This table collects calculated gap between filled and empty levels and defect formation energy for 12 point defects in crystals that contain fluorine, obtained with r2SCAN in VASP.

```
crystal     crystal structure                                      defect  gap between filled and empty levels (eV)  defect formation energy (eV)
NaMgF3                   Pnma   F vacancy (3-fold site), cell of 39 atoms                                      1.20                           7.2
Ba2CuO2F                 R-3m                 O vacancy, cell of 41 atoms                                      1.42                           5.2
ZrVF6                   Fm-3m            F interstitial, cell of 33 atoms                                      0.00                          -2.7
KNiF3        cubic perovskite                 F vacancy, cell of 39 atoms                                      0.00                           5.7
Cs2SiF6                 Fm-3m                Cs vacancy, cell of 35 atoms                                      0.00                           7.9
MoBiF6                    R-3         Bi-on-Mo antisite, cell of 32 atoms                                      2.32                           0.3
MgZn3F8                  Immm  Zn vacancy (site 1 of 2), cell of 35 atoms                                      0.00                           9.0
Rb3KH2F2               I4/mmm                 H vacancy, cell of 31 atoms                                      1.05                           1.1
CrF3                     R-3c                 F vacancy, cell of 31 atoms                                      0.17                           5.1
CaCrF4                 I4/mcm                 F vacancy, cell of 23 atoms                                      1.32                           6.1
SrZnSbF                P4/nmm           Zn interstitial, cell of 33 atoms                                      0.00                           2.5
Ba3CaCl4F4               I4mm  Ba vacancy (site 1 of 2), cell of 23 atoms                                      2.57                          10.2
```

A similar defect formation energy does not mean a similar gap between filled and empty levels here: the O vacancy in Ba2CuO2F and the F vacancy in CrF3 have 5.2 eV and 5.1 eV, but 1.42 eV and 0.17 eV. For these crystals, knowing the defect formation energy says little about the gap between filled and empty levels.